Here you find calculated lattice parameters a for 12 crystals of space group P-62m that contain tin. The method is PBEsol, and the program is VASP. Note the difference: the mean atomic mass is not computed. It is fixed by the formula.

```
crystal,mean atomic mass (u),a (Å)
Li6CoSn2,37.55,7.905
Zr6NiSn2,93.72,7.857
CaCdSn,90.40,7.580
ScCdSn,92.03,7.490
YGaSn,92.45,7.471
Sn3P2S3,64.28,7.415
LaRhSn,120.18,7.411
ScAgSn,90.51,7.067
HfRhSn,133.37,6.762
Rh6Sn5B2,94.82,6.580
HfCuSn,120.25,6.431
Hf3Sn3O2,115.45,6.355
```

The lattice parameter a spans from 6.355 Å for Hf3Sn3O2 to 7.905 Å for Li6CoSn2. Crystals with a larger lattice parameter a tend to have a lower mean atomic mass. The trend is not strict. For Zr6NiSn2 the lattice parameter a is 7.857 Å, for Sn3P2S3 it is 7.415 Å. So Zr6NiSn2 has the larger lattice parameter a. But the mean atomic mass of Zr6NiSn2 (93.72 u) is higher than that of Sn3P2S3 (64.28 u). Compare HfRhSn with Hf3Sn3O2 as well. The lattice parameter a is 6.762 Å for HfRhSn and 6.355 Å for Hf3Sn3O2. So HfRhSn has the larger lattice parameter a. But the mean atomic mass of HfRhSn (133.37 u) is higher than that of Hf3Sn3O2 (115.45 u). This is a further exception. Sn3P2S3 and LaRhSn have almost the same lattice parameter a, 7.415 Å and 7.411 Å. Their mean atomic mass differs clearly: 64.28 u for Sn3P2S3, 120.18 u for LaRhSn.